## Calculated surface energy and mean nearest-neighbour distance of films with (10-10) faces

Listed in the table are the surface energy and mean nearest-neighbour distance of 13 films with (10-10) faces, computed with PET-OMat-S+D3(BJ) using the UPET 0.3.1 code.

```
crystal          crystal structure    film  surface energy (J/m²)  mean nearest-neighbour distance (Å)
BaNaBi(10-10)                P-62m   7.4 Å                  0.615                                3.307
BaLiBi(10-10)                P-62m  21.8 Å                  0.650                                3.243
GaSb(10-10)               wurtzite  15.2 Å                  0.591                                2.640
CdSe(10-10)               wurtzite   3.7 Å                  0.368                                2.598
ZnTe(10-10)                 P6_3mc   3.7 Å                  0.399                                2.589
CdHgS2(10-10)               P6_3mc  10.8 Å                  0.492                                2.484
Al6SbAs5(10-10)               P31m   6.1 Å                  0.873                                2.454
GaAs(10-10)               wurtzite  13.8 Å                  0.718                                2.441
ZnS(10-10)                wurtzite   6.7 Å                  0.611                                2.260
InN(10-10)                wurtzite   9.3 Å                  1.489                                2.113
ScAlN2(10-10)                 R-3m   4.3 Å                  3.148                                1.939
ZnO(10-10)                wurtzite   5.6 Å                  1.091                                1.894
AlN(10-10)                P6_3/mmc  17.2 Å                  2.329                                1.893
```

If you sort the table by mean nearest-neighbour distance, you will find that a larger mean nearest-neighbour distance generally means a lower surface energy. BaNaBi(10-10) and ZnTe(10-10) are an example that does not fit. Although the mean nearest-neighbour distance of BaNaBi(10-10) is larger (3.307 Å, versus 2.589 Å for ZnTe(10-10)), its surface energy is higher (0.615 J/m², versus 0.399 J/m²). The mean nearest-neighbour distance of ZnO(10-10), 1.894 Å, is close to the 1.893 Å of AlN(10-10), but the two crystals are clearly apart in surface energy, with 1.091 J/m² and 2.329 J/m².